### Films that contain arsenic: minimum direct gap, ionisation energy and electron affinity

For 6 films that contain arsenic, we calculated the minimum direct gap, ionisation energy and electron affinity with HSE06@PBE as implemented in GPAW 26.7.0. Before these calculations, the structures were relaxed with PBE, which is a different method.

| crystal | crystal structure | film | minimum direct gap (eV) | ionisation energy (eV) | electron affinity (eV) |
|---|---|---|---|---|---|
| AlGaInAs3(11-20) | P3m1 | 6.2 Å | 1.3 | 5.5 | 4.5 |
| GaAs(110) | zinc blende | 6.1 Å | 1.6 | 5.4 | 4.5 |
| GaIn2As3(11-20) | – | 11 Å, As at the surface | 1.2 | 5.2 | 4.1 |
| In2SbAs(110) | – | 9 Å, As at the surface | 0.9 | 5.0 | 4.0 |
| Ga3AlAs4(010) | Cm | 8.2 Å | 1.9 | 5.4 | 3.7 |
| Li3As(11-20) | P6/mmm | 11.3 Å | 1.6 | 4.4 | 3.0 |

Crystals with a larger electron affinity tend to have a higher ionisation energy as well. A departure from this pattern appears for GaIn2As3(11-20) and Ga3AlAs4(010). The electron affinity is larger for GaIn2As3(11-20) (4.1 eV) than for Ga3AlAs4(010) (3.7 eV), yet the ionisation energy is lower for GaIn2As3(11-20) (5.2 eV) than for Ga3AlAs4(010) (5.4 eV). Averaged over the 3 crystals that contain indium, the electron affinity is 4.2 eV, against 3.7 eV for the rest.